### Films that contain potassium: calculated surface energy and mean nearest-neighbour distance

Calculations with SevenNet-l3i5 in SevenNet provided the surface energy and mean nearest-neighbour distance of 11 films that contain potassium, which are listed in the table below.

| crystal | crystal structure | film | surface energy (J/m²) | mean nearest-neighbour distance (Å) |
|---|---|---|---|---|
| KGdSeO(11-20) | R3m | 7.7 Å | 0.3 | 2.46 |
| KNaLi2Te2(110) | Pmma | 9.3 Å | 0.3 | 2.90 |
| KTiS2(11-20) | R-3m | 5.5 Å | 0.3 | 2.59 |
| KFe2As2(101) | I4/mmm | 7.2 Å | 0.8 | 2.53 |
| Cs3K2AgSb2(11-20) | R-3m | 9.3 Å | 0.1 | 3.33 |
| K4HfCS6(010) | Imm2 | 5.7 Å | 0.3 | 2.38 |
| KYF4(11-20) | R-3m | 10.1 Å | 0.4 | 2.29 |
| KScO2(11-20) | R-3m | 4.8 Å | 1.1 | 2.23 |
| KAgBr2(10-10) | P-3m1 | 11.0 Å | 0.1 | 2.97 |
| KLaHf2O6(100) | I-42m | 11.4 Å | 1.0 | 2.13 |
| K2BiSbTe4(010) | C2/m | 4.5 Å | 0.1 | 3.02 |

The surface energy and the mean nearest-neighbour distance tend to move in opposite directions: where the surface energy is higher, the mean nearest-neighbour distance is mostly smaller. One counterexample is KFe2As2(101), whose surface energy of 0.8 J/m² is higher than that of K4HfCS6(010) (0.3 J/m²). Its mean nearest-neighbour distance of 2.53 Å is nevertheless larger than the 2.38 Å found for K4HfCS6(010).